## A table of mean nearest-neighbour distance and lattice parameter c for crystals of space group Fmm2 that contain chlorine

The values in the table below are the mean nearest-neighbour distance and lattice parameter c of 6 crystals of space group Fmm2 that contain chlorine, calculated with PET-MAD-S 1.6 using UPET 0.3.1. Unlike the other columns, the mean atomic mass was not calculated but simply taken from the formula.

| crystal | mean nearest-neighbour distance (Å) | mean atomic mass (u) | c (Å) |
|---|---|---|---|
| LuYCl3F3 | 2.30 | 53 | 9.54 |
| Cs2PtCl3F3 | 2.40 | 69 | 9.76 |
| Rb2InAgBr3Cl3 | 2.83 | 74 | 10.70 |
| Cd3BrCl3F2 | 2.36 | 62 | 10.74 |
| Cd3Br3ClF2 | 2.40 | 72 | 11.37 |
| Cs2TeI3Cl3 | 3.00 | 98 | 11.50 |

The mean atomic mass and the lattice parameter c broadly go together here, so that a higher mean atomic mass usually comes with a larger lattice parameter c. An example that does not follow the pattern is Cs2PtCl3F3, whose mean atomic mass of 69 u exceeds the 62 u of Cd3BrCl3F2, while the lattice parameter c of Cs2PtCl3F3 (9.76 Å) is smaller than that of Cd3BrCl3F2 (10.74 Å). If you separate out the 3 crystals that contain bromine, their mean lattice parameter c is 10.94 Å, against 10.27 Å for the remaining ones.